For 10 crystals that contain barium, we calculated the volume per atom and density with PET-OMAD-S, using UPET 0.3.1, and collect the results in the following table. Unlike the other columns, the mean atomic mass does not come from the calculations but simply from the formula.

<table>
<tr><th>crystal</th><th>structure</th><th>volume per atom (Å³)</th><th>mean atomic mass (u)</th><th>density (g/cm³)</th></tr>
<tr><td>BaZnGaPt</td><td>R3m</td><td>23.84</td><td>116.88</td><td>8.14</td></tr>
<tr><td>BaW2PbO8</td><td>I-4</td><td>15.68</td><td>70.02</td><td>7.42</td></tr>
<tr><td>BaSn5</td><td>P6/mmm</td><td>29.08</td><td>121.81</td><td>6.96</td></tr>
<tr><td>BaCuSnO4</td><td>I4mm</td><td>13.47</td><td>54.80</td><td>6.76</td></tr>
<tr><td>Ba2ZrSnO6</td><td>Fm-3m</td><td>14.31</td><td>58.06</td><td>6.74</td></tr>
<tr><td>BaTe3</td><td>P-42_1m</td><td>33.11</td><td>130.03</td><td>6.52</td></tr>
<tr><td>BaCuTeF</td><td>P4/nmm</td><td>22.25</td><td>86.87</td><td>6.48</td></tr>
<tr><td>Ba3SrZr2Nb2O12</td><td>I4mm</td><td>13.96</td><td>52.99</td><td>6.30</td></tr>
<tr><td>BaAg2SnSe4</td><td>I222</td><td>27.20</td><td>98.46</td><td>6.01</td></tr>
<tr><td>BaSr3Cl8</td><td>Pm-3m</td><td>28.52</td><td>56.98</td><td>3.32</td></tr>
</table>

Among the crystals in the table, BaTe3 has the largest volume per atom (33.11 Å³) and BaCuSnO4 has the smallest volume per atom (13.47 Å³). Looking down the table, one sees that the mean atomic mass mostly follows the volume per atom: crystals with a larger volume per atom usually have a higher mean atomic mass. A comparison of BaSr3Cl8 with BaCuTeF runs against this tendency: BaSr3Cl8 has a larger volume per atom (28.52 Å³ against 22.25 Å³), and yet its mean atomic mass, 56.98 u, is lower than the 86.87 u of BaCuTeF.